Results for crystals that contain copper: maximum zone-centre phonon frequency without LO shift, volume per atom and density

We have now completed SevenNet-l3i5 calculations in SevenNet for 15 crystals that contain copper, and the table below gives the resulting maximum zone-centre phonon frequency without LO shift, volume per atom and density for each of them.

| crystal | structure | max. phonon at Γ, no LO shift (cm⁻¹) | volume per atom (Å³) | density (g/cm³) |
|---|---|---|---|---|
| CuBi2 | I4/mcm | 91.6 | 24.5 | 10.88 |
| NiCu2Ag3Sn2 | R3m | 164.4 | 16.8 | 9.21 |
| ZnCuTe2 | Pmc2_1 | 170.5 | 27.4 | 5.82 |
| CuCl | wurtzite | 235.1 | 19.7 | 4.18 |
| AlCuGeAs2 | Pmmm | 267.2 | 20.7 | 5.01 |
| CuIr | C2/m | 283.5 | 14.2 | 14.97 |
| Cu4BiAs3S4 | Pm | 312.4 | 20.9 | 5.40 |
| Ba2CuS3 | P-6 | 315.5 | 35.5 | 3.39 |
| Al3NiCuPt | P4mm | 362.4 | 13.4 | 8.22 |
| Al5Ni2Cu2Pt | P3m1 | 380.4 | 14.4 | 6.62 |
| AlCoCuIr | P3m1 | 381.3 | 13.0 | 10.89 |
| La2CoCuO6 | R-3 | 480.1 | 11.9 | 6.90 |
| Zn3Cu2O5 | R3m | 515.1 | 12.1 | 5.52 |
| Sc3AlCu2O8 | R-3m | 589.5 | 11.5 | 4.29 |
| Cu4NF | P-43m | 609.4 | 12.9 | 6.16 |

Of all the entries, Cu4NF shows the highest maximum zone-centre phonon frequency without LO shift, namely 609.4 cm⁻¹, and CuBi2 the lowest, namely 91.6 cm⁻¹. In most cases, the crystals whose maximum zone-centre phonon frequency without LO shift is higher are those whose volume per atom is smaller. The comparison between Ba2CuS3 and NiCu2Ag3Sn2 runs the other way. Although the maximum zone-centre phonon frequency without LO shift of Ba2CuS3 is higher, at 315.5 cm⁻¹ against 164.4 cm⁻¹, its volume per atom is larger, at 35.5 Å³ against 16.8 Å³. The mean maximum zone-centre phonon frequency without LO shift of the 3 crystals that contain oxygen is 528.2 cm⁻¹. The crystals that remain have a mean maximum zone-centre phonon frequency without LO shift of 297.8 cm⁻¹. The volume per atom of Cu4BiAs3S4 and of Ba2CuS3 differs clearly (20.9 Å³ and 35.5 Å³) even though their maximum zone-centre phonon frequency without LO shift is nearly identical (312.4 cm⁻¹ and 315.5 cm⁻¹).